Crystals that contain indium, density, band gap and mean nearest-neighbour distance

Data: density, band gap and mean nearest-neighbour distance of 10 crystals that contain indium, each value calculated in ABINIT with PBE.

```
crystal	structure	density (g/cm³)	band gap (eV)	mean nearest-neighbour distance (Å)
Nb3In	Fm-3m	8.61	0.0	2.910
ZrInCN	P4/mmm	7.25	0.0	2.317
InSb	zinc blende	5.38	0.0	2.873
In4As3P	P3m1	5.15	0.0	2.642
In2SbP	P3m1	5.06	0.0	2.664
In2TlSbS4	I-42m	4.76	0.7	2.682
Ga2InAsP2	Imm2	4.58	0.4	2.452
GaInP2	P-4m2	4.33	0.8	2.452
In3SbS4	I-43m	4.20	0.6	2.676
AlInP2	P-4m2	3.60	1.6	2.443
```

The band gap tends to fall as the density rises. Compare In2TlSbS4 with Ga2InAsP2: the density is 4.76 g/cm³ and 4.58 g/cm³, so In2TlSbS4 has the higher density. The band gap of In2TlSbS4 (0.7 eV) is nevertheless larger than that of Ga2InAsP2 (0.4 eV).

PBE tends to give band gaps below the measured ones. These results do not establish that each crystal can be made. Some of the structures exist only on paper.